### Computed values of density, elastic constant C11 and volume per atom for crystals of space group R-3m

For this report I calculated the density, elastic constant C11 and volume per atom of 11 crystals of space group R-3m with PET-OMat-S, using UPET, and the results are collected in the table.

| crystal | density (g/cm³) | C11 (GPa) | volume per atom (Å³) |
|---|---|---|---|
| AgAuPb6 | 11.3 | 59 | 28.5 |
| InPb | 8.9 | 47 | 30.0 |
| MnNiTe2 | 7.4 | 92 | 20.8 |
| NiPdGe4 | 7.3 | 128 | 17.2 |
| CoPdSe2 | 7.2 | 89 | 18.6 |
| NbCr4C5 | 6.6 | 417 | 9.1 |
| GaAuS2 | 6.6 | 81 | 21.0 |
| ZrGeN2 | 6.0 | 279 | 13.2 |
| LiAsSe2 | 4.8 | 93 | 20.8 |
| Al8Si5B | 2.2 | 90 | 20.0 |
| Li4AsCl | 1.9 | 54 | 19.6 |

In general I found that a larger volume per atom goes together with a lower elastic constant C11, but not in every case. I noticed at least one case that does not fit. With 20.8 Å³, the volume per atom of LiAsSe2 is larger than the 18.6 Å³ of CoPdSe2, but the elastic constant C11 of LiAsSe2 is higher, at 93 GPa against 89 GPa. I found the highest elastic constant C11 for NbCr4C5, at 417 GPa, while the lowest belongs to InPb, at 47 GPa.